### Computed band gap and effective hole mass for crystals of three elements

The band gap and effective hole mass of 6 crystals of three elements were computed with RPBE in GPAW 26.7.0. The table collects the results. The crystal structures had been relaxed beforehand with PBE+D3(BJ).

```
crystal         band gap (eV)  hole mass (mₑ)
CdHgCl4 (C2/m)            2.5           1.312
CdHgBr4 (C2/m)            2.0           1.009
WSeS (R3m)                0.9           0.699
WMoO4 (Cm)                0.8           0.486
HfSeS (C2/m)              0.5           0.291
In4Se3S (Pm)              0.5           0.187
```

Crystals with a larger band gap mostly have a larger effective hole mass as well. Averaged over the 3 crystals that contain sulfur, the band gap is 0.6 eV. The other crystals average 1.8 eV.